FLEUR calculations with PBEsol supplied the minimum direct gaps of the 6 crystals with the rock-salt structure tabulated below. All structures were first relaxed with HSE06. Mean atomic masses in the table come directly from the formulas, not from the calculations.

| crystal | mean atomic mass (u) | minimum direct gap (eV) |
|---|---|---|
| TlCl | 119.9 | 2.4 |
| SrO | 51.8 | 3.3 |
| GaN | 41.9 | 2.9 |
| MgS | 28.2 | 3.6 |
| CaO | 28.0 | 3.9 |
| MgO | 20.2 | 4.7 |

Crystals with a larger minimum direct gap tend to have a lower mean atomic mass. SrO runs against this tendency: its minimum direct gap of 3.3 eV is larger than that of GaN (2.9 eV), yet its mean atomic mass, 51.8 u, is higher than the 41.9 u of GaN.